## A table of crystals of space group I4mm with maximum zone-centre phonon frequency without LO shift, transverse speed of sound, elastic constant C13 and elastic constant C33

This table lists 10 crystals of space group I4mm. For each one it gives the maximum zone-centre phonon frequency without LO shift, transverse speed of sound, elastic constant C13 and elastic constant C33. All values were calculated with PET-MAD-S 1.6 in UPET 0.3.1.

```
crystal	max. phonon at Γ, no LO shift (cm⁻¹)	transverse speed of sound (km/s)	C13 (GPa)	C33 (GPa)
AlGaInN3	698	4.0	116.27	222.1
AlGaInP3	387	3.2	36.31	129.1
Hf2TiC2N	693	4.0	70.85	487.4
HfTaNbN3	569	3.2	115.22	426.3
AlGaInSb3	267	2.1	23.32	82.3
SrPd2AsP	269	2.3	65.65	135.6
Zr2Nb3C2N3	604	4.2	99.19	491.4
Zr4Hf3C2N5	559	3.8	72.86	480.8
AlGaInAs3	304	2.6	33.21	107.4
WSiGe	361	3.7	95.10	412.8
```

- Which crystal has the highest transverse speed of sound? That's Zr2Nb3C2N3, at 4.2 km/s. The lowest belongs to AlGaInSb3, at 2.1 km/s.
- Now compare the maximum zone-centre phonon frequency without LO shift with the transverse speed of sound. A higher maximum zone-centre phonon frequency without LO shift mostly comes with a higher transverse speed of sound.
- But look at AlGaInN3 and Zr2Nb3C2N3. AlGaInN3 has the higher maximum zone-centre phonon frequency without LO shift, 698 cm⁻¹ against 604 cm⁻¹. Yet its transverse speed of sound is lower: 4.0 km/s against 4.2 km/s.
- There are 5 crystals here that contain nitrogen. On average their transverse speed of sound is 3.8 km/s, against 2.8 km/s for the remaining ones.

A caveat. Not all of these crystals may be makeable. This kind of calculation does not say. Some are known only on paper.